For this exercise I calculated the minimum direct gaps of 10 crystals that contain sulfur with PBE+D3(BJ), running Quantum ESPRESSO 7.5, and collected the results in the table below. For the structures themselves I relied on a prior relaxation with PBEsol. Unlike the other columns, the mean atomic mass needs no calculation beyond the formula.

| crystal | structure | mean atomic mass (u) | minimum direct gap (eV) |
|---|---|---|---|
| Li6HS2I | C2 | 23 | 3.78 |
| Al2S3 | Cc | 30 | 2.95 |
| SiS2 | P3_221 | 31 | 2.49 |
| SiGeS4 | I-4 | 38 | 2.60 |
| ZnS | P6_3mc | 49 | 2.23 |
| MgZn2CdS4 | Pm | 49 | 2.08 |
| CuSbS2 | Pnma | 62 | 0.98 |
| BaS | rock salt | 85 | 2.25 |
| NaBiSeS | R3m | 86 | 1.51 |
| Cd3Se2S | Imm2 | 88 | 0.70 |

Of all entries, Li6HS2I has the largest minimum direct gap, at 3.78 eV, and Cd3Se2S the smallest, at 0.70 eV. Crystals with a higher mean atomic mass mostly have a smaller minimum direct gap. Not every pair fits. The minimum direct gap of BaS is larger than that of MgZn2CdS4 (2.25 eV against 2.08 eV), although the mean atomic mass of BaS is higher (85 u against 49 u).